## Calculated volume per atom, density and effective hole mass of crystals of space group Pm

The table lists the volume per atom, density and effective hole mass of 12 crystals of space group Pm, calculated with r2SCAN in VASP. The column of mean atomic mass follows from composition alone.

```
crystal        volume per atom (Å³)  density (g/cm³)  mean atomic mass (u)  hole mass (mₑ)
YScAlInN4                     12.32             5.59                    41            2.31
HfSi2GeO8                      9.29             6.48                    36            1.60
LaLu2YO6                      13.92             8.04                    67            1.19
SiC3N4                         7.46             3.34                    15            0.69
Y3GaN4                        15.94             5.11                    49            0.66
GaInB2N4                      10.54             5.16                    33            0.54
YSc3Al2N6                     11.64             4.30                    30            0.50
ScIn3N4                       15.35             6.03                    56            0.38
Al4In2As5P                    24.14             4.26                    62            0.25
Al3GaSbAs3                    24.36             4.24                    62            0.25
Al5Ga2In3As10                 24.39             4.66                    68            0.19
Si11Ge5                       20.85             3.35                    42            0.17
```

Of the crystals listed, YScAlInN4 has the largest effective hole mass (2.31 mₑ) and Si11Ge5 the smallest effective hole mass (0.17 mₑ). Across the table, the effective hole mass generally falls as the volume per atom rises. The tendency does not hold for YScAlInN4 and SiC3N4. The volume per atom of YScAlInN4 is larger, 12.32 Å³ against 7.46 Å³, but its effective hole mass, 2.31 mₑ, is larger than that of SiC3N4, 0.69 mₑ.